### Crystals that contain zinc and their minimum direct gap and effective hole mass

The following table gives the minimum direct gap and effective hole mass for 8 crystals that contain zinc. Every entry is the result of an RPBE calculation performed with SIESTA. The crystal structures used here had previously been relaxed with PBEsol.

| crystal | structure | minimum direct gap (eV) | hole mass (mₑ) |
|---|---|---|---|
| Ta2Zn2O7 | Fd-3m | 2.38 | 1.323 |
| MgZn3CdS5 | R3m | 2.12 | 0.610 |
| ZnSnO3 | R32 | 1.50 | 1.722 |
| MgZn3CdSe5 | R3m | 1.40 | 0.407 |
| Zn4Cd3SnO8 | Cm | 1.39 | 0.995 |
| Zn4Cd4Te7Se | P3m1 | 1.19 | 0.249 |
| Sc2ZnSnO6 | P-6m2 | 0.74 | 4.481 |
| Sc2ZnGeO6 | P-6m2 | 0.37 | 1.011 |

I can see no clear relation between minimum direct gap and effective hole mass in this table.